## Computed density of states near the Fermi level, change in volume per atom and distance to the site's neighbours of point defects in crystals that contain cobalt

The following 8 point defects in crystals that contain cobalt were calculated with r2SCAN+SOC in the unnamed code, and the table reports their density of states near the Fermi level, change in volume per atom and distance to the site's neighbours.

\begin{tabular}{lrrrrr}
\hline
crystal & crystal structure & defect & DOS within 0.4 eV of the Fermi level (states/eV per atom) & change in volume (\%) & mean distance to neighbours (Å) \\
\hline
CoSi2 & fluorite & Bi-doped, cell of 24 atoms & 0.30 & 4.840 & 2.4507 \\
AlCo2Si2 & P-3m1 & Pt-doped, cell of 30 atoms & 0.27 & 2.269 & 2.5615 \\
AlCo & CsCl type & In-doped, cell of 32 atoms & 0.48 & 2.097 & 2.5225 \\
Ti4Co7Ge6 & Im-3m & 8.33\% Sb & 0.78 & 1.715 & 2.4772 \\
Hf4Co7Ge6 & Im-3m & 7.14\% Ni & 0.51 & 0.435 & 2.4989 \\
VCo2WSi2 & Pmc2\_1 & 25\% Ni & 0.66 & 0.426 & 2.5838 \\
TaCo3 & Cu3Au type & 25\% W & 0.78 & -0.906 & 2.5163 \\
Zr6In2Co & P-62m & Ta-doped, cell of 27 atoms & 1.04 & -1.089 & 3.1800 \\
\hline
\end{tabular}

Taken as a whole, the entries with a higher density of states near the Fermi level show a smaller change in volume per atom in most cases. One departure concerns Ti4Co7Ge6 with 8.33% Sb and VCo2WSi2 with 25% Ni. The density of states near the Fermi level is 0.78 states/eV per atom for Ti4Co7Ge6 with 8.33% Sb and 0.66 states/eV per atom for VCo2WSi2 with 25% Ni, while the change in volume per atom is 1.715 % and 0.426 % respectively, so the change in volume per atom of Ti4Co7Ge6 with 8.33% Sb is larger despite the higher density of states near the Fermi level. A mean change in volume per atom of 2.512 % is found for the 3 crystals that contain silicon, against 0.450 % for all other entries.